# Table of volume per atom and density for crystals of space group Cmc2_1

For 12 crystals of space group Cmc2_1, we calculated the volume per atom and density with PET-OMat-S in UPET, and the results are collected below. The mean atomic mass depends only on the formula, so it is not an outcome of the calculations.

\begin{tabular}{lrrr}
\hline
crystal & mean atomic mass (u) & volume per atom (Å³) & density (g/cm³) \\
\hline
HfGeTe4 & 126.9 & 30.98 & 6.8 \\
ScIn2N3 & 52.8 & 15.59 & 5.6 \\
Ga2InAs3 & 79.8 & 25.69 & 5.2 \\
NiS & 45.4 & 15.82 & 4.8 \\
MgCd2Te3 & 105.3 & 35.70 & 4.9 \\
MgCd2Se3 & 81.0 & 28.87 & 4.7 \\
Na2SiO3 & 20.3 & 13.30 & 2.5 \\
LiGe2N3 & 32.4 & 11.38 & 4.7 \\
AlGa2P3 & 43.2 & 20.89 & 3.4 \\
LiSi2N3 & 17.5 & 9.89 & 2.9 \\
Cs2Se3 & 100.5 & 40.93 & 4.1 \\
MgCd2S3 & 57.6 & 25.10 & 3.8 \\
\hline
\end{tabular}

The volume per atom ranges from 9.89 Å³ for LiSi2N3 up to 40.93 Å³ for Cs2Se3. Broadly speaking, crystals whose volume per atom is larger mostly have a higher mean atomic mass too. One exception is AlGa2P3 against ScIn2N3: AlGa2P3 has the larger volume per atom (20.89 Å³ against 15.59 Å³), yet its mean atomic mass is lower, at 43.2 u compared with 52.8 u. In MgCd2S3 25.10 Å³, MgCd2Se3 28.87 Å³, MgCd2Te3 35.70 Å³, where only one element moves down its group of the periodic table, the volume per atom goes up each time.